# Properties of crystals that contain gold: mean nearest-neighbour distance and formation energy

Calculations with PBEsol, performed in VASP 6.6.1, provide the mean nearest-neighbour distance and formation energy of the 18 crystals that contain gold shown below. The mean atomic mass is not a calculated result but follows directly from the chemical formula.

```
crystal       structure  mean nearest-neighbour distance (Å)  formation energy (eV/atom)  mean atomic mass (u)
InCu6AuS4           R-3                                 2.41                       0.026                  68.4
Cs2AuF4          I4/mmm                                 2.39                      -1.953                  77.0
Ni6Cu2AuSn3        Immm                                 2.55                      -0.171                  86.0
ErCoAuB2          I-4m2                                 2.18                      -0.268                  89.0
Ca2Au3PdSi4        C222                                 2.58                      -0.626                  89.0
In2Ni6CuAu3        Pmm2                                 2.48                       0.057                 103.0
In2Au3Pd2Si3       P2/m                                 2.57                      -0.190                 111.8
InAu2As2P          P3m1                                 2.46                       0.174                 114.9
InNiAg2Au           R3m                                 2.71                       0.094                 117.2
CuAuHg2Si2         F222                                 2.69                       0.228                 119.6
Au4BrCl3         P4/mmm                                 2.88                       0.340                 121.8
Mg2Au3            P-3m1                                 2.73                      -0.387                 127.9
RbAu3PI            P3m1                                 2.59                      -0.267                 139.0
Ag2Au2SnSb         Pmm2                                 2.76                       0.006                 141.7
ZrAu             P4/nmm                                 2.85                      -0.585                 144.1
AuRu            WC type                                 2.76                       0.515                 149.0
AuSn           P6_3/mmc                                 2.73                      -0.039                 157.8
Au2Bi          P6_3/mmc                                 2.87                       0.122                 201.0
```

Among these crystals, Au4BrCl3 shows the largest mean nearest-neighbour distance (2.88 Å), while ErCoAuB2 shows the smallest (2.18 Å). In most cases, a crystal with a higher mean atomic mass than another also has the larger mean nearest-neighbour distance of the two. The tendency does not hold for AuSn and Au4BrCl3: AuSn has the higher mean atomic mass of the two, 157.8 u against 121.8 u, but its mean nearest-neighbour distance, 2.73 Å, is smaller than that of Au4BrCl3, 2.88 Å. It remains open, from calculations like these, whether each crystal can be made. Some of them exist only on paper.